**Band gap on the k-point mesh and maximum atomic spin moment of crystals of four elements**

We run r2SCAN calculations in VASP 6.6.1 on 12 crystals of four elements and collect their band gap on the k-point mesh and maximum atomic spin moment in the table below. Before these calculations, we relax the crystal structures with a different method, PBE+U. A gap below 0.1 eV counts as zero.

<table>
<tr><th>crystal</th><th>structure</th><th>gap on the k-point mesh (eV)</th><th>max. spin moment of an atom (μB)</th></tr>
<tr><td>VMnCd2O6</td><td>Cmcm</td><td>0.77</td><td>1.8</td></tr>
<tr><td>Li3MgNi4O8</td><td>R-3m</td><td>0.00</td><td>1.6</td></tr>
<tr><td>BaSr2CrO5</td><td>I4/mcm</td><td>1.22</td><td>1.8</td></tr>
<tr><td>SrMn3NiO8</td><td>R-3m</td><td>1.04</td><td>3.0</td></tr>
<tr><td>V3In2SnO8</td><td>Cc</td><td>0.00</td><td>2.5</td></tr>
<tr><td>KSr2V3O10</td><td>P4/mmm</td><td>0.25</td><td>0.0</td></tr>
<tr><td>VFePbO5</td><td>C2/m</td><td>1.51</td><td>4.0</td></tr>
<tr><td>LiMn2AgF6</td><td>P2_1/m</td><td>1.99</td><td>4.6</td></tr>
<tr><td>Ba4Cr3SnO12</td><td>C2/m</td><td>0.00</td><td>2.2</td></tr>
<tr><td>SrCa3Mn2O8</td><td>P4mm</td><td>1.05</td><td>2.7</td></tr>
<tr><td>Mg2Zr2Cr2O9</td><td>P-3c1</td><td>3.01</td><td>2.9</td></tr>
<tr><td>KYNi6O8</td><td>R-3</td><td>0.00</td><td>0.1</td></tr>
</table>

If we compare any two crystals, the one with the larger band gap on the k-point mesh most often has the larger maximum atomic spin moment as well. Not every pair follows it. VMnCd2O6 has a band gap on the k-point mesh of 0.77 eV and V3In2SnO8 one of 0.00 eV, but the maximum atomic spin moment of VMnCd2O6 is 1.8 μB, which is smaller than the 2.5 μB of V3In2SnO8. KSr2V3O10 and Ba4Cr3SnO12 break the pattern too: KSr2V3O10 has the larger band gap on the k-point mesh (0.25 eV against 0.00 eV), yet its maximum atomic spin moment is smaller, 0.0 μB against 2.2 μB.